Calculated minimum direct gaps of crystals of space group C2/m

Listed below are the minimum direct gaps of 8 crystals of space group C2/m, as calculated with rVV10 in VASP 6.6.1. For the crystal structures, a prior relaxation with PBE was used. No calculation is needed for the mean atomic mass, which follows from the formula alone.

| crystal | minimum direct gap (eV) | mean atomic mass (u) |
|---|---|---|
| YSc2In2N5 | 1.5 | 47.8 |
| SiGe2 | 0.5 | 57.8 |
| CsRbLi4I6 | 3.3 | 84.0 |
| Sr2SiN2Cl2 | 2.9 | 43.2 |
| SiPb2N2Cl2 | 2.5 | 77.3 |
| CsRbLi4Br6 | 3.8 | 60.5 |
| Y2Sc3AlN6 | 1.1 | 35.3 |
| CsRbLi4Cl6 | 4.9 | 38.2 |

Of all entries, CsRbLi4Cl6 has the largest minimum direct gap (4.9 eV) and SiGe2 the smallest (0.5 eV). Between mean atomic mass and minimum direct gap there is no evident trend across the listed crystals. Of the entries, 3 contain rubidium. Their mean minimum direct gap is 4.0 eV, while the remaining crystals average 1.7 eV.